Using UPET 0.3.1 at the PET-OMat-S level, we have calculated the density and Young's modulus of 7 crystals that contain silver. The results are collected in the table below.

```
crystal,density (g/cm³),Young's modulus (GPa)
In2CuAgSe4 (Aem2),5.46,42.8
GaAgHg2Se2S2 (Fmm2),6.32,44.7
Al4Ni2AgRh (P4/mmm),6.69,125.4
ZrNbAg2 (Amm2),8.81,97.5
Na3Li4AgSe4 (P-43m),3.25,29.3
In2Ni3Ag3 (Pm),9.56,77.5
HfTiAg3 (P4mm),10.05,100.9
```

On the whole, the data show a positive tendency, with a higher density mostly found alongside a higher Young's modulus. Comparing Al4Ni2AgRh with In2Ni3Ag3 illustrates a departure from the trend. With a Young's modulus of 125.4 GPa against 77.5 GPa, Al4Ni2AgRh might be expected to follow the pattern, yet its density of 6.69 g/cm³ is lower than the 9.56 g/cm³ found for In2Ni3Ag3.

It should be borne in mind that such calculations cannot show whether every crystal considered here can be made, and some are purely hypothetical.